We compute the densities of states near the Fermi level of 15 crystals of the WC type with LDA, using FLEUR, and collect the results in the table. The structures come from a prior relaxation with PBEsol. The formula alone fixes the mean atomic mass, so the calculations do not affect it.

<table>
<tr><th>crystal</th><th>mean atomic mass (u)</th><th>DOS within 0.2 eV of the Fermi level (states/eV per atom)</th></tr>
<tr><td>TaN</td><td>97</td><td>0.038</td></tr>
<tr><td>NbN</td><td>53</td><td>0.122</td></tr>
<tr><td>TaAs</td><td>128</td><td>0.143</td></tr>
<tr><td>TaP</td><td>106</td><td>0.148</td></tr>
<tr><td>InN</td><td>64</td><td>0.191</td></tr>
<tr><td>MoC</td><td>54</td><td>0.212</td></tr>
<tr><td>NbP</td><td>62</td><td>0.264</td></tr>
<tr><td>GaN</td><td>42</td><td>0.282</td></tr>
<tr><td>SiC</td><td>20</td><td>0.287</td></tr>
<tr><td>MoP</td><td>63</td><td>0.386</td></tr>
<tr><td>NbS</td><td>62</td><td>0.604</td></tr>
<tr><td>NiCu</td><td>61</td><td>0.854</td></tr>
<tr><td>CoPd</td><td>83</td><td>1.056</td></tr>
<tr><td>YTe</td><td>108</td><td>1.335</td></tr>
<tr><td>NiPd</td><td>83</td><td>1.968</td></tr>
</table>

The mean atomic mass does not follow the density of states near the Fermi level in any clear way here. Splitting the table, we find a mean density of states near the Fermi level of 0.110 states/eV per atom for the 3 crystals that contain tantalum and of 0.630 states/eV per atom for all others.

Of all entries, NiPd has the highest density of states near the Fermi level, at 1.968 states/eV per atom, and TaN has the lowest, at 0.038 states/eV per atom. The density of states near the Fermi level in the series TaN 0.038 states/eV per atom, TaP 0.148 states/eV per atom, TaAs 0.143 states/eV per atom rises at some steps and falls at others.